Here you find 7 point defects in crystals that contain aluminium with their defect formation energy, maximum shift of a host atom and maximum gap near the Fermi level, each calculated with PBE in Quantum ESPRESSO 7.5.

```
crystal    crystal structure                               defect  defect formation energy (eV)  max. shift of a host atom (Å)  max. gap near the Fermi level (eV)
AlIn3O6                   R3    Al interstitial, cell of 41 atoms                          1.26                            0.7                                 1.2
AlInCu2O4               R-3m  Cu-on-Al antisite, cell of 32 atoms                          5.68                            0.1                                 0.4
AlAs             zinc blende  As-on-Al antisite, cell of 32 atoms                          1.24                            0.1                                 0.5
InAlN2                  P3m1  Al-on-In antisite, cell of 36 atoms                         −3.20                            0.2                                 1.0
Al2O3                    R3m    Al interstitial, cell of 36 atoms                          6.13                            2.1                                 1.5
AlSb             zinc blende         Sb vacancy, cell of 31 atoms                          3.73                            0.3                                 0.5
AlInO3                   R32     F interstitial, cell of 41 atoms                          0.91                            0.8                                 1.3
```

- If you average the maximum shift of a host atom over the 4 crystals that contain oxygen, you get 0.9 Å. For the remaining crystals you get 0.2 Å.
- You can see a tendency for the maximum shift of a host atom to be larger where the maximum gap near the Fermi level is larger.
- The Al-on-In antisite in InAlN2 does not fit this tendency: its maximum gap near the Fermi level is larger than that of the Sb vacancy in AlSb (1.0 eV against 0.5 eV), yet its maximum shift of a host atom is smaller, 0.2 Å against 0.3 Å.